Mean nearest-neighbour distance and band gap in a set of films that contain strontium

Listed below are 8 films that contain strontium together with their mean nearest-neighbour distance and band gap, each obtained from an r2SCAN calculation in the unnamed plane-wave code.

```
crystal              crystal structure                     film  mean nearest-neighbour distance (Å)  band gap (eV)
Sr2SnBiP2(110)                    P4mm                    6.3 Å                                 2.68           0.00
SrAlGe(11-20)                    P-6m2                    6.4 Å                                 2.74           0.00
BaSr2CaO4(11-20)                     –   8 Å, Ca at the surface                                 2.35           2.41
SrCl2(110)                    fluorite                   22.0 Å                                 2.98           5.36
SrF2(111)                     fluorite                   10.2 Å                                 2.49           7.21
Sr3Ge2PbCl12(11-20)                  –   8 Å, Ge at the surface                                 2.83           3.59
Sr3Zn3Ag4Au11(100)                   –  11 Å, Ag at the surface                                 2.78           0.00
Sr2MgSb2(100)                   Cmc2_1                    4.7 Å                                 2.95           0.81
```

The band gap and the mean nearest-neighbour distance do not appear to be related in any consistent way here.